## Calculated values of maximum atomic spin moment and formation energy across crystals that contain cobalt

For 21 crystals that contain cobalt, the maximum atomic spin moment and formation energy were calculated with r2SCAN using VASP 6.6.1, and the results are collected in the table below.

| crystal | structure | max. spin moment of an atom (μB) | formation energy (eV/atom) |
|---|---|---|---|
| Li7Mn4CoO12 | C2 | 3.65 | -2.1752 |
| LiCoF4 | P2_1/c | 3.25 | -2.5393 |
| Fe12CoNiPt2 | I4/mmm | 3.01 | -0.1350 |
| RbCoF3 | P4/mmm | 2.74 | -2.5388 |
| Sr2CoWO6 | Fm-3m | 2.71 | -2.6216 |
| CoPtCl6 | R-3 | 2.57 | -0.6960 |
| Co5Pd3 | Amm2 | 2.10 | 0.0244 |
| CoAu2Sn | Heusler | 2.08 | 0.2142 |
| CoNi2RhRu | Cm | 2.06 | 0.0939 |
| CoNi3Cu8Ag4 | P3m1 | 2.02 | 0.1862 |
| Co3Ni3Ir | R3m | 1.98 | 0.0582 |
| AlCoAg | half-Heusler | 1.97 | 0.5241 |
| CoNiRu | C2/m | 1.94 | 0.1364 |
| TiAl3Co3Mo | R-3m | 1.64 | -0.2149 |
| ZrCo2Sn | Heusler | 1.24 | -0.4314 |
| TiAl8CoNi4 | P2/m | 1.11 | -0.5578 |
| Al5CoNi3Cu | P4mm | 0.77 | -0.5873 |
| Nb3Co3Si2Ge | P-6 | 0.71 | -0.5295 |
| Al6CoPtRh4 | P4/mmm | 0.68 | -1.0340 |
| Ga4Co3Ir | Im-3m | 0.67 | -0.2462 |
| CoPt2RuSi4 | Pm | 0.27 | -0.6481 |

Within this set, knowing the maximum atomic spin moment of a crystal says little about its formation energy. The mean maximum atomic spin moment is 1.23 μB among the 5 crystals that contain aluminium and 2.06 μB among the rest.